## Band gap, mean nearest-neighbour distance, formation energy and density of states near the Fermi level across a set of crystals of space group Fm-3m

For 17 crystals of space group Fm-3m, the band gap, mean nearest-neighbour distance, formation energy and density of states near the Fermi level were calculated with r2SCAN using VASP, and the results are collected in the following table.

```
crystal     band gap (eV)  mean nearest-neighbour distance (Å)  formation energy (eV/atom)  DOS within 0.2 eV of the Fermi level (states/eV per atom)
Ba2AlOsSe6            0.0                                 2.71                      −0.943                                                       1.00
Rh7W                  0.0                                 2.70                      −0.106                                                       0.89
Ca6AuSiN2             0.0                                 2.60                      −0.826                                                       0.57
Au3Si                 0.0                                 2.82                       0.241                                                       0.18
Ba2ScSnO6             0.0                                 2.24                      −2.823                                                       0.79
HfTiF6                0.0                                 2.01                      −3.746                                                       0.78
Mg2FeCl6              0.0                                 2.54                      −1.033                                                       0.59
Rb2TeBrF6             0.0                                 2.40                      −2.185                                                       0.39
BaBiO3                0.0                                 2.33                      −2.011                                                       0.05
Pd7W                  0.0                                 2.76                       0.008                                                       0.90
Pt7Sb                 0.0                                 2.82                      −0.104                                                       1.05
Cu3Sn                 0.0                                 2.64                       0.082                                                       0.20
Ba2CoWO6              0.0                                 2.14                      −2.622                                                       0.50
Rb2WCl6               0.0                                 2.63                      −1.563                                                       1.29
Ca6SiSnN2             0.0                                 2.62                      −0.851                                                       0.75
Ni3Pd                 0.0                                 2.49                       0.133                                                       1.03
CoWPb2O6              0.0                                 2.12                      −1.689                                                       0.47
```

The formation energy and the mean nearest-neighbour distance broadly rise together. Where the formation energy is higher, the mean nearest-neighbour distance is usually larger too. Comparing Ni3Pd with Ba2AlOsSe6 shows a departure from the tendency: Ni3Pd has the higher formation energy (0.133 eV/atom versus −0.943 eV/atom) but the smaller mean nearest-neighbour distance (2.49 Å versus 2.71 Å). The 4 crystals that contain oxygen have a mean formation energy of −2.286 eV/atom, while the mean for the remaining crystals is −0.838 eV/atom. Of the crystals listed, Au3Si has the highest formation energy (0.241 eV/atom), while the lowest formation energy belongs to HfTiF6 (−3.746 eV/atom).